### Calculated density of states near the Fermi level and work function of films with (110) faces that contain gallium

Listed are 9 films with (110) faces that contain gallium together with their density of states near the Fermi level and work function. The values were calculated in SIESTA with LDA.

```
crystal	crystal structure	film	DOS within 0.2 eV of the Fermi level (states/eV per atom)	work function (eV)
Zn2GaNi4Pb(110)	–	8 Å, Pb at the surface	0.58	4.324
Zn2GaNi4Si(110)	–	8 Å, Si at the surface	0.58	4.747
Ga6In4Cu5(110)	–	10 Å, In at the surface	0.32	4.267
Zn2GaInNi4(110)	–	8 Å, In at the surface	0.52	4.502
MnGa(110)	P4/mmm	9.4 Å	0.66	4.519
Ga2Cu(110)	–	10 Å, Ga at the surface	0.32	4.631
Ga6Cu5Pt4(110)	–	10 Å, Pt at the surface	0.46	5.261
ZnGaNi2(110)	–	8 Å, Ga at the surface	0.50	4.789
Ga6Co4Cu5(110)	–	10 Å, Co at the surface	0.90	4.670
```

For this set of crystals, knowing the density of states near the Fermi level gives little indication of the work function.